This table holds calculated band gap, effective electron mass and density for 9 crystals that contain oxygen. The calculations used WC and were run in SIESTA.

| crystal | band gap (eV) | electron mass (mₑ) | density (g/cm³) |
|---|---|---|---|
| SiGe2SnO8 (Imm2) | 1.180 | 0.2 | 5.847 |
| Mg2ZrO4 (spinel) | 4.462 | 0.4 | 4.157 |
| Zn2AlInO5 (P6_3/mmc) | 1.705 | 0.2 | 5.664 |
| Zn3CdO4 (P-43m) | 0.405 | 0.1 | 6.045 |
| ZnWO4 (P2/c) | 2.805 | 1.4 | 7.882 |
| NbPO5 (P4/nmm) | 3.115 | 1.8 | 4.032 |
| Al3GaAg4O8 (R-3m) | 1.237 | 0.4 | 6.477 |
| KNaGa2O4 (P-1) | 2.898 | 0.3 | 4.799 |
| Ba2ZrPbO6 (P4/mmm) | 1.071 | 0.3 | 7.250 |

- In this set, ZnWO4 has the highest density and NbPO5 the lowest density, with values of 7.882 g/cm³ and 4.032 g/cm³.
- Crystals with a higher density mostly have a smaller band gap.
- The tendency does not hold for ZnWO4 and SiGe2SnO8. With 7.882 g/cm³ against 5.847 g/cm³, ZnWO4 has the higher density, but its band gap, 2.805 eV, is larger than that of SiGe2SnO8, 1.180 eV.